Table of density and effective hole mass for crystals of four elements

We ran LDA calculations in SIESTA for 8 crystals of four elements. The table shows the resulting density and effective hole mass. Measured volumes are usually slightly larger than those from LDA. This makes the calculated densities slightly too high.

```
crystal      structure  density (g/cm³)  hole mass (mₑ)
Mg4SiSnO8         P3m1            3.996           3.322
Rb3TaNb2O9          Cm            6.619           1.758
MgTiGaIr         F-43m            9.604           0.696
Ti4PdPt3Ge4      P-43m            9.588           0.690
Mg4Te2SeS         P3m1            3.393           0.499
ZnAlGaSe4          I-4            4.903           0.316
Zn2SiSnP4          I-4            4.142           0.226
ZnCd3Te2S2        Cmm2            5.679           0.189
```

Of all crystals in the table, Mg4SiSnO8 has the largest effective hole mass (3.322 mₑ). ZnCd3Te2S2 has the smallest effective hole mass (0.189 mₑ). We find no clear link between effective hole mass and density in this data. Of the crystals listed, 3 contain zinc. Their effective hole mass averages 0.244 mₑ, against 1.393 mₑ for the others.